We calculated the maximum gap near the Fermi level and maximum atomic spin moment of 7 point defects in crystals that contain sulfur with RPBE, using SIESTA, and collected the results in the table. The crystal structures were relaxed beforehand with another method, PBE.

\begin{tabular}{lrrrr}
\hline
crystal & crystal structure & defect & max. gap near the Fermi level (eV) & max. spin moment of an atom (μB) \\
\hline
MgZnSeS & Pmm2 & As-doped, cell of 32 atoms & 1.4 & 0.57 \\
Al4Te2SeS & Pm & As-doped, cell of 32 atoms & 1.2 & 0.50 \\
LiCrSeS & R3m & Li interstitial, cell of 29 atoms & 0.9 & 3.09 \\
FeS2 & Pnnm & Br-doped, +2\% biaxial strain in the (001) plane, cell of 24 atoms & 0.3 & 0.28 \\
ZnS & wurtzite & H interstitial, −0.5\% biaxial strain in the (0001) plane, cell of 37 atoms & 2.0 & 0.33 \\
Ge2Se3S & C2 & P-doped, +2\% biaxial strain in the (100) plane, cell of 36 atoms & 1.3 & 0.77 \\
PtSn2Se2S4 & – & Sb-doped, sheet, cell of 27 atoms & 1.1 & 0.28 \\
\hline
\end{tabular}

The H interstitial in ZnS has the largest maximum gap near the Fermi level, 2.0 eV, and Br-doped FeS2 the smallest, 0.3 eV. In this table, maximum atomic spin moment and maximum gap near the Fermi level show no clear relation.